# Table of change in volume per atom, distance to the site's neighbours and maximum gap near the Fermi level for point defects in crystals that contain nitrogen

The table below lists the change in volume per atom, distance to the site's neighbours and maximum gap near the Fermi level of 10 point defects in crystals that contain nitrogen. All values were calculated with LDA in the unnamed code.

| crystal | crystal structure | defect | change in volume (%) | mean distance to neighbours (Å) | max. gap near the Fermi level (eV) |
|---|---|---|---|---|---|
| AlGa2N3 | P3m1 | Sn-doped, cell of 48 atoms | 2.00 | 2.070 | 2.2 |
| Ga2InN3 | P3m1 | Pb-doped, cell of 36 atoms | 1.03 | 2.162 | 0.4 |
| Hf3Ti3N4O6 | Amm2 | F-doped, cell of 48 atoms | 0.39 | 2.140 | 2.0 |
| Sc3In2N5 | R-3m | Cd-doped, cell of 30 atoms | 0.31 | 2.360 | 1.2 |
| Si3Ge3N8 | Imm2 | Al-doped, cell of 28 atoms | 0.22 | 1.861 | 2.1 |
| YSc2In2N5 | Imm2 | O-doped, cell of 30 atoms | -0.01 | 2.321 | 1.0 |
| Sc3InN4 | Cmmm | O-doped, cell of 32 atoms | -0.26 | 2.283 | 0.8 |
| Zr2SN2 | P6_3/mmc | F-doped, cell of 40 atoms | -0.42 | 2.909 | 0.7 |
| Sc2InN3 | P-3m1 | Mg-doped, +3% biaxial strain in the (0001) plane, cell of 24 atoms | -0.83 | 2.303 | 1.0 |
| H4NF | P6_3mc | 25% O | -2.16 | 1.512 | 4.3 |

The change in volume per atom and the distance to the site's neighbours show no clear relation in this table. Of all crystals in the table, Sn-doped AlGa2N3 has the largest change in volume per atom, at 2.00 %, and H4NF with 25% O the smallest, at -2.16 %.